Density and mean nearest-neighbour distance for crystals that contain gold

Using VASP 6.6.1 with PBE+D3(BJ), we calculated the density and mean nearest-neighbour distance of 13 crystals that contain gold, and the results are collected in the table. Only the formula is needed for the mean atomic mass, so it is not a result of the calculations.

| crystal | structure | density (g/cm³) | mean nearest-neighbour distance (Å) | mean atomic mass (u) |
|---|---|---|---|---|
| AgAuBr2O8 | R3m | 3.15 | 1.764 | 49 |
| GaAuO2 | P3m1 | 9.17 | 1.963 | 75 |
| AlAuSeO | R3m | 7.96 | 2.300 | 80 |
| InAuPCl | Pmn2_1 | 7.06 | 2.409 | 95 |
| GaAuSeS | Pmm2 | 7.66 | 2.548 | 94 |
| AuSbPI | P3m1 | 7.17 | 2.548 | 119 |
| InAuAsCl | P3m1 | 6.01 | 2.612 | 106 |
| CuAu3Sn2Sb2 | P2/m | 10.71 | 2.742 | 142 |
| InAuTe2 | P-6m2 | 7.00 | 2.795 | 142 |
| Cd2Au | I4/mcm | 11.28 | 2.842 | 141 |
| Li2AuBi | F-43m | 9.42 | 2.886 | 105 |
| AuHg3 | P6_3/mmc | 15.38 | 2.943 | 200 |
| InAuSn | I4mm | 10.58 | 2.993 | 144 |

Values of mean nearest-neighbour distance range from 1.764 Å for AgAuBr2O8 up to 2.993 Å for InAuSn. Crystals with a larger mean nearest-neighbour distance mostly have a higher mean atomic mass as well, though not without exceptions. Li2AuBi and CuAu3Sn2Sb2 run against this tendency: Li2AuBi has the larger mean nearest-neighbour distance of the two (2.886 Å against 2.742 Å), yet its mean atomic mass is lower (105 u against 142 u).